**Exercise: comparing maximum zone-centre phonon frequency without LO shift and minimum optical phonon frequency across crystals that contain tungsten**

In this exercise we look at 12 crystals that contain tungsten. For each one, the maximum zone-centre phonon frequency without LO shift and minimum optical phonon frequency were calculated with PBE, using SIESTA 5.4.2.

| crystal | structure | max. phonon at Γ, no LO shift (cm⁻¹) | min. optical phonon at Γ (cm⁻¹) |
|---|---|---|---|
| WSnS5 | I4mm | 533.8 | -30.8 |
| WO3 | P4/ncc | 1041.4 | -111.5 |
| WSnO5 | I4mm | 992.4 | -162.2 |
| TaWC2 | P-3m1 | 658.8 | 126.5 |
| MnWO4 | Cmmm | 673.1 | 101.6 |
| WO3 | ReO3 type | 565.9 | -272.1 |
| NiW | P4/mmm | 228.7 | 174.3 |
| TiWO4 | Cmmm | 662.0 | 139.1 |
| WO3 | P4/nmm | 1020.2 | -155.9 |
| InCuW2O8 | P2 | 838.5 | 75.1 |
| WSi2 | I4/mmm | 439.2 | 258.5 |
| W2MoSi6 | C222 | 418.9 | 154.0 |

As a rule, a higher maximum zone-centre phonon frequency without LO shift tends to come with a lower minimum optical phonon frequency in this table, though not in every case. An exception appears with InCuW2O8 and WO3 (ReO3 type). Although InCuW2O8 has the higher maximum zone-centre phonon frequency without LO shift (838.5 cm⁻¹ against 565.9 cm⁻¹), its minimum optical phonon frequency of 75.1 cm⁻¹ is higher than the -272.1 cm⁻¹ of WO3 (ReO3 type). The highest minimum optical phonon frequency in the table belongs to WSi2 (258.5 cm⁻¹). The lowest belongs to WO3 (ReO3 type) (-272.1 cm⁻¹). Before going on, check the phonon frequencies for negative values. A negative value here means the frequency is imaginary, and that in turn means the structure is not stable in this form.